# A table of films with (11-20) faces that contain tin and their electron affinity, ionisation energy and minimum direct gap

We calculated the electron affinity, ionisation energy and minimum direct gap for 12 films with (11-20) faces that contain tin with LDA in SIESTA 5.4.2, and the results are listed below. The crystal structures themselves come from an earlier relaxation with PBEsol, a separate method.

| crystal | crystal structure | film | electron affinity (eV) | ionisation energy (eV) | minimum direct gap (eV) |
|---|---|---|---|---|---|
| Si2GeSn(11-20) | P3m1 | 4.1 Å, H-capped | 2.8 | 5.56 | 3.04 |
| Si3Sn(11-20) | P3m1 | 6.0 Å, H-capped | 3.2 | 5.19 | 2.35 |
| Ge3Sn(11-20) | R3m | 4.2 Å, H-capped | 3.3 | 4.97 | 2.03 |
| GeSn(11-20) | R-3m | 4.3 Å, H-capped | 3.5 | 5.04 | 1.81 |
| Si2Ge3Sn(11-20) | P3m1 | 6.1 Å, H-capped | 3.4 | 4.78 | 1.50 |
| Si3Ge2Sn(11-20) | P3m1 | 8.1 Å, H-capped | 3.5 | 4.69 | 1.18 |
| Sn5Se4S(11-20) | R-3m | 4.2 Å | 3.8 | 4.95 | 1.16 |
| GeSnTeSe(11-20) | R3m | 4.2 Å | 4.0 | 4.86 | 0.92 |
| GeSnSeS(11-20) | R3m | 6.0 Å | 4.2 | 4.65 | 0.68 |
| SnPbSeS(11-20) | R3m | 6.3 Å | 4.1 | 4.43 | 0.67 |
| Si3SnC4(11-20) | P3m1 | 8.0 Å | 4.9 | 5.10 | 0.35 |
| Hf2CoAuSn2(11-20) | R3m | 4.4 Å | 4.0 | 4.21 | 0.19 |

Of all the crystals in the table, Si2GeSn(11-20) has the largest minimum direct gap, 3.04 eV, and Hf2CoAuSn2(11-20) has the smallest, 0.19 eV. The electron affinity and the minimum direct gap tend to move in opposite directions: where the electron affinity is larger, the minimum direct gap is mostly smaller. GeSnSeS(11-20) and Hf2CoAuSn2(11-20) go against this. With 4.2 eV, GeSnSeS(11-20) has the larger electron affinity (for Hf2CoAuSn2(11-20) it is 4.0 eV), but the minimum direct gap of GeSnSeS(11-20), 0.68 eV, is larger than that of Hf2CoAuSn2(11-20), 0.19 eV.